GPAW 26.7.0 was used to calculate electron affinity, minimum direct gap and ionisation energy at the MS2 level for 6 films with (110) faces, and the table reports the values obtained. Prior to these calculations, all structures were relaxed with r2SCAN.

| crystal | crystal structure | film | electron affinity (eV) | minimum direct gap (eV) | ionisation energy (eV) |
|---|---|---|---|---|---|
| TiRhAs(110) | half-Heusler | 4.1 Å | 3.8 | 0.5 | 4.218 |
| LiGaSe2(110) | I-42d | 10.4 Å | 3.4 | 2.8 | 6.245 |
| AlN(110) | zinc blende | 10.8 Å | 2.7 | 3.1 | 5.612 |
| SnC(110) | zinc blende | 7.2 Å, H-capped | 2.5 | 2.2 | 4.718 |
| Li2Se(110) | antifluorite | 17.0 Å | 1.8 | 3.6 | 5.403 |
| LiCl(110) | rock salt | 5.4 Å | 1.5 | 5.1 | 6.575 |

A larger minimum direct gap is mostly accompanied by a smaller electron affinity. LiGaSe2(110) and SnC(110) deviate from this tendency. LiGaSe2(110) has the larger minimum direct gap of the two (2.8 eV against 2.2 eV), yet its electron affinity is larger than that of SnC(110) (3.4 eV against 2.5 eV).

Mean electron affinity: 2.2 eV for the 3 crystals that contain lithium, 3.0 eV for the remaining crystals. Of all entries, TiRhAs(110) has the largest electron affinity, 3.8 eV, and LiCl(110) the smallest, 1.5 eV.